The 18 crystals of space group P4/nmm in the table are listed with their density and mean nearest-neighbour distance. These were obtained from calculations with PBE in GPAW. As a rule, PBE yields slightly larger volumes than measured, and hence slightly lower densities.

| crystal | density (g/cm³) | mean nearest-neighbour distance (Å) |
|---|---|---|
| CdPtC2 | 10.0 | 1.77 |
| CuGeO2 | 4.8 | 2.04 |
| HfTiC2 | 9.0 | 2.18 |
| TaNbN | 12.1 | 2.23 |
| BeAgP | 5.6 | 2.35 |
| LiBe2SiGe | 2.9 | 2.38 |
| YZnAsO | 5.8 | 2.41 |
| CuBiSeO | 8.6 | 2.44 |
| Cu2As | 7.7 | 2.49 |
| FeNi | 8.4 | 2.49 |
| GaCuSi | 5.4 | 2.50 |
| NaMnP | 3.6 | 2.51 |
| YPt2Si2 | 10.2 | 2.58 |
| MnAuAs | 10.1 | 2.60 |
| TaRuGe | 12.1 | 2.63 |
| SnClF | 4.7 | 2.69 |
| NaAlGe | 3.1 | 2.81 |
| NaZnSb | 4.7 | 2.94 |

No clear connection between the mean nearest-neighbour distance and the density can be seen here.